The following entries cover 7 crystals that contain iodine. Their Young's modulus and elastic constant C44 are calculated values, obtained with PET-MAD-S 1.6 in UPET. Mean atomic masses are derived from the formulae, not from the calculations.

| crystal | Young's modulus (GPa) | C44 (GPa) | mean atomic mass (u) |
|---|---|---|---|
| Li4IN (R-3m) | 57 | 24.70 | 28.1 |
| MgScS2I (I-4m2) | 47 | 17.24 | 52.1 |
| LiCuIBr (P3m1) | 20 | 4.08 | 69.3 |
| CuAg3I4 (P-43m) | 18 | 9.66 | 111.8 |
| TlI (rock salt) | 14 | 1.44 | 165.6 |
| K2AgI3 (P-3m1) | 14 | 10.34 | 94.5 |
| RbI3 (I4/mmm) | 11 | 1.91 | 116.5 |

Of the crystals listed, Li4IN has the highest Young's modulus, at 57 GPa, and RbI3 the lowest, at 11 GPa. On the whole, the mean atomic mass is lower where the Young's modulus is higher. One exception is CuAg3I4: its Young's modulus of 18 GPa is higher than the 14 GPa of K2AgI3, but its mean atomic mass, 111.8 u, is higher than that of K2AgI3, 94.5 u.